# Comparing density and volume per atom across crystals with the Heusler structure

To get a feel for how such data can be read, we start from a table of 11 crystals with the Heusler structure. Their density and volume per atom were calculated with PBEsol in ABINIT 10.8.3. We should keep in mind that the mean atomic mass is fixed by the formula and is therefore not a calculated result.

| crystal | mean atomic mass (u) | density (g/cm³) | volume per atom (Å³) |
|---|---|---|---|
| VAlFe2 | 47.4 | 7.0 | 11.2 |
| TiAlNi2 | 48.1 | 6.5 | 12.4 |
| Al2CuAg | 56.3 | 6.4 | 14.6 |
| MnCo2Sb | 73.6 | 9.4 | 13.1 |
| CsK2Sb | 83.2 | 3.6 | 38.9 |
| TaAlRu2 | 102.5 | 11.8 | 14.4 |
| HfInCu2 | 105.1 | 11.1 | 15.8 |
| TiTaRu2 | 107.7 | 12.0 | 14.9 |
| TaInRu2 | 124.5 | 13.2 | 15.6 |
| TaNb2W | 137.7 | 13.5 | 17.0 |
| Ta2RuW | 161.7 | 16.8 | 16.0 |

- If we sort the table by volume per atom, CsK2Sb comes out on top with 38.9 Å³, and VAlFe2 sits at the bottom with 11.2 Å³.
- There is a clear trend between the volume per atom and the mean atomic mass. On the whole, the crystals with a larger volume per atom also show a higher mean atomic mass.
- The comparison of CsK2Sb with TaInRu2 goes against the trend. Although CsK2Sb has the larger volume per atom of the two, 38.9 Å³ rather than 15.6 Å³, its mean atomic mass is lower: 83.2 u against 124.5 u.
- Looking only at the volume per atom, we could hardly tell Al2CuAg (14.6 Å³) from TaAlRu2 (14.4 Å³). Their mean atomic mass, on the other hand, is clearly different, with 56.3 u and 102.5 u.